# Calculated surface energy, electron affinity and minimum direct gap of films with (10-10) faces

The surface energy, electron affinity and minimum direct gap of 10 films with (10-10) faces were computed with r2SCAN+rVV10. The unnamed code was used for all runs, and the table shows the results.

| crystal | crystal structure | film | surface energy (J/m²) | electron affinity (eV) | minimum direct gap (eV) |
|---|---|---|---|---|---|
| SnPb2Te2Se(10-10) | P-3m1 | 15.7 Å | 0.48 | 3.9 | 0.63 |
| CdS(10-10) | wurtzite | 10.7 Å | 0.53 | 4.4 | 1.84 |
| Ba4CdHgSn2(10-10) | R-3m | 3.5 Å | 0.61 | 2.3 | 0.57 |
| In6SbAs2P3(10-10) | P31m | 12.8 Å | 0.65 | 4.0 | 1.19 |
| AlInCu2O4(10-10) | P-3m1 | 13.5 Å | 0.71 | 4.2 | 1.05 |
| K2Ge2Pb2O7(10-10) | P-3 | 10.0 Å | 0.79 | 2.2 | 2.84 |
| SrNiO3(10-10) | P6_3mc | 18.5 Å | 0.90 | 2.9 | 1.80 |
| AlP(10-10) | wurtzite | 6.7 Å | 1.01 | 3.8 | 2.58 |
| AlInO3(10-10) | P6_3/mmc | 11.3 Å | 1.38 | 3.9 | 2.01 |
| ZrGe2O6(10-10) | P-31m | 12.7 Å | 1.90 | 4.1 | 3.45 |

The largest minimum direct gap belongs to ZrGe2O6(10-10), at 3.45 eV. The smallest belongs to Ba4CdHgSn2(10-10), at 0.57 eV. As a tendency, the surface energy is higher in crystals whose minimum direct gap is larger. CdS(10-10) and AlInCu2O4(10-10) break the tendency. With 1.84 eV, CdS(10-10) has a larger minimum direct gap than AlInCu2O4(10-10), which has 1.05 eV. Yet the surface energy of CdS(10-10), 0.53 J/m², is lower than that of AlInCu2O4(10-10), 0.71 J/m². The 5 crystals that contain oxygen have a mean minimum direct gap of 2.23 eV. The others have a mean of 1.36 eV.